Using PET-OMAD-S+D3(BJ) in UPET, we calculated the elastic constants C44 of 13 crystals that contain sulfur, and the results are listed below. The mean atomic mass is not a calculated result. It follows directly from the formula.

```
crystal      structure  mean atomic mass (u)  C44 (GPa)
BaAg2S2          P-3m1                    83      10.89
Cd3Te2S           P3m1                   104      11.83
CdS           wurtzite                    72      12.99
Mg5TeS4            R3m                    38      13.14
BiPS4              I-4                    61      19.26
Mg4CdS5          I-4m2                    37      24.38
Mo4TeSe3S4        P3m1                    73      26.27
WMo3S8           P-6m2                    61      26.27
W2Mo2TeSe6S       P3m1                    99      28.25
BaHfS3            P4mm                    82      34.86
Sb2Te2S            R3m                   106      38.02
As2Te2S            R3m                    87      44.64
Zn6SeS5          P-4m2                    53      45.08
```

For elastic constant C44, the extremes are Zn6SeS5 (45.08 GPa), with the highest value, and BaAg2S2 (10.89 GPa), with the lowest value. For these crystals, elastic constant C44 and mean atomic mass do not follow each other in any clear way.